We calculate the minimum direct gaps of 11 crystals that contain sulfur with RPBE+D3, using VASP 6.6.1, and collect the values in the table below. Before these calculations, we relax all crystal structures with PBE+D3(BJ). The formula alone fixes the mean atomic mass, so this column is not a calculated result.

```
crystal      structure  mean atomic mass (u)  minimum direct gap (eV)
In2SeS             R3m                 85.17                      0.6
Ga2In2Se3S        P3m1                 79.76                      0.7
Al6TeSe2S3          Cm                 45.30                      1.5
Ga6TeSe2S3          Cm                 66.67                      1.1
Ga2SeS            P3m1                 62.62                      1.2
SnSeS             P3m1                 76.58                      1.4
Sn2SeS3          P-3m1                 68.76                      1.3
Bi2Te2S            R3m                141.04                      0.6
Sn2Se3S          P-3m1                 84.40                      0.9
Ga6In2Se5S3       P3m1                 71.19                      0.9
SnSeS             C2/m                 76.58                      1.1
```

Among the 3 crystals that contain indium, the mean minimum direct gap is 0.7 eV, against 1.1 eV for all other entries. A higher mean atomic mass tends to go with a smaller minimum direct gap in this table. SnSeS (P3m1) departs from this tendency: its mean atomic mass is higher than that of Ga6TeSe2S3 (76.58 u against 66.67 u), yet its minimum direct gap is larger (1.4 eV against 1.1 eV).

Calculations of this kind do not show whether all of these crystals can be made, and some of them exist only on paper.